The following table summarises the interlayer binding energy and band gap obtained so far for 6 sheets that contain indium. Every value comes from a calculation with PBE+D3(BJ), run in Quantum ESPRESSO.

| crystal | form | binding energy of the two layers (J/m²) | band gap (eV) |
|---|---|---|---|
| In2TeSe | parallel, Se over Te | 0.19 | 0.8 |
| InTe | parallel, Te over a hollow | 0.30 | 1.0 |
| GaInTeSe | turned 180°, Se over a hollow | 0.32 | 1.0 |
| InPN2 | parallel, N over In | 0.37 | 0.0 |
| AlInO3 | turned 180°, O over Al | 0.42 | 0.0 |
| InBiPBr | turned 180°, Bi over In | 0.47 | 0.0 |

The table suggests that a higher interlayer binding energy goes, more often than not, with a smaller band gap. Against this trend, GaInTeSe combines a higher interlayer binding energy than In2TeSe (0.32 J/m² versus 0.19 J/m²) with a band gap that is larger (1.0 eV versus 0.8 eV). Of all the entries, InBiPBr shows the highest interlayer binding energy, namely 0.47 J/m², and In2TeSe the lowest, namely 0.19 J/m².